## Computed surface energy and net spin moment per atom for a set of films with (001) faces

This table summarises the surface energy and net spin moment per atom of 8 films with (001) faces. Each value comes from a PBEsol calculation run in VASP.

\begin{tabular}{lrrrr}
\hline
crystal & crystal structure & film & surface energy (J/m²) & net moment per atom (μB) \\
\hline
VO2(001) & Pnma & 16.8 Å & 1.09 & 0.33 \\
Ta2CoO6(001) & P4\_2/mnm & 9.0 Å & 2.20 & 0.33 \\
MnAs(001) & Pnma & 11.9 Å & 1.63 & 0.99 \\
CrF2(001) & P2\_1/c & 7.1 Å & 0.88 & 1.33 \\
FeRu(001) & Fd-3m & 3.7 Å & 2.97 & 1.40 \\
Co(001) & fcc & 13.8 Å & 2.96 & 1.68 \\
Fe2Co3(001) & C2/m & 11.9 Å & 2.99 & 2.03 \\
Fe(001) & bcc & 12.9 Å & 3.02 & 2.35 \\
\hline
\end{tabular}

In terms of surface energy, the extremes are Fe(001) (3.02 J/m²) and CrF2(001) (0.88 J/m²). As a rule, though not in every case, the net spin moment per atom is larger where the surface energy is higher. For Ta2CoO6(001) and CrF2(001) the pattern is reversed: Ta2CoO6(001) has the higher surface energy (2.20 J/m² vs 0.88 J/m²) but the smaller net spin moment per atom (0.33 μB vs 1.33 μB). The 3 crystals that contain iron have a mean surface energy of 2.99 J/m², compared with 1.75 J/m² for the rest.